**Calculated lattice parameter b and volume per atom of crystals of space group Pmm2 that contain carbon**

For 6 crystals of space group Pmm2 that contain carbon, the lattice parameter b and volume per atom were calculated with optB88-vdW using CP2K, and the results are collected in the following table.

```
crystal,b (Å),volume per atom (Å³)
GeSnPbC,4.292,25.1
SnGeSiC,4.008,19.2
TaGeSnC,3.717,20.4
Si2GeC,3.586,16.0
TaNbC2,3.059,11.7
VWC2,2.883,10.0
```

The lattice parameter b and the volume per atom broadly rise together. Where the lattice parameter b is larger, the volume per atom is usually larger too. Comparing SnGeSiC with TaGeSnC shows a departure from the tendency: SnGeSiC has the larger lattice parameter b (4.008 Å versus 3.717 Å) but the smaller volume per atom (19.2 Å³ versus 20.4 Å³). Taking the 3 crystals that contain tin as one group, their mean lattice parameter b comes to 4.006 Å, against 3.176 Å for all other crystals in the table.